Calculated values only: defect formation energy and maximum shift of a host atom of 13 point defects in crystals that contain silicon, obtained with SevenNet at the SevenNet-l3i5+D3(BJ) level.

| crystal | crystal structure | defect | defect formation energy (eV) | max. shift of a host atom (Å) |
|---|---|---|---|---|
| Mg2TiSiO6 | Cm | Mg vacancy (6-fold site), cell of 29 atoms | 7.83 | 0.18 |
| HfSiGe4N8 | C2/m | Ge vacancy (6-fold site), cell of 27 atoms | 5.52 | 0.73 |
| CrSi2 | P6_422 | Si-on-Cr antisite, cell of 27 atoms | 3.79 | 0.10 |
| Si3Sn3N8 | C2 | N vacancy (site 3 of 4), cell of 27 atoms | 2.84 | 0.43 |
| SiC | P6_3mc | Si vacancy (site 2 of 2), −1.5% biaxial strain in the (0001) plane, cell of 31 atoms | 6.82 | 0.15 |
| W2MoSi6 | C222 | W vacancy, cell of 35 atoms | 2.65 | 0.08 |
| Si2GeO6 | C2 | Ge vacancy, cell of 35 atoms | 12.28 | 0.17 |
| SnSiO4 | C222_1 | O interstitial, cell of 25 atoms | 1.45 | 1.03 |
| LaTaSi2O8 | I-4m2 | Si vacancy (site 1 of 2), cell of 35 atoms | 10.23 | 0.54 |
| SiO2 | I-42d | O vacancy, cell of 23 atoms | 5.23 | 0.67 |
| Si2GeN4 | P2_1/m | Si vacancy (site 1 of 2), cell of 27 atoms | 11.46 | 0.19 |
| In2Si2O7 | C2/m | O vacancy (site 2 of 3), cell of 32 atoms | 5.44 | 0.38 |
| SiGeSnN4 | Cc | N vacancy (site 1 of 4), cell of 27 atoms | 1.74 | 0.44 |

Between the O interstitial in SnSiO4 (1.45 eV) and the Ge vacancy in Si2GeO6 (12.28 eV) lies the whole spread of defect formation energy in this table. Within this set, the maximum shift of a host atom cannot be read off from the defect formation energy.

For these neutral defects, energies are taken with atoms exchanged with the pure elements.